## Densities of states near the Fermi level of crystals of space group R3m that contain carbon

The table below lists the densities of states near the Fermi level of 8 crystals of space group R3m that contain carbon, calculated with PBE in FLEUR. I should mention that the geometries were relaxed with PBEsol before these calculations were done. The mean atomic mass needs no calculation of this kind, since it follows from the formula of each crystal.

```
crystal   DOS within 0.2 eV of the Fermi level (states/eV per atom)  mean atomic mass (u)
HfTiCN                                                        0.297                    63
HfWCN                                                         0.302                    97
HfTaVC2                                                       0.391                    87
TaNbCN                                                        0.293                    75
Ti3VC2N2                                                      0.403                    31
TaNb3WC5                                                      0.364                    70
Zn2Sn2C3                                                      0.142                    58
TiWCN                                                         0.337                    64
```

In this table, the density of states near the Fermi level and the mean atomic mass are not related in any clear way.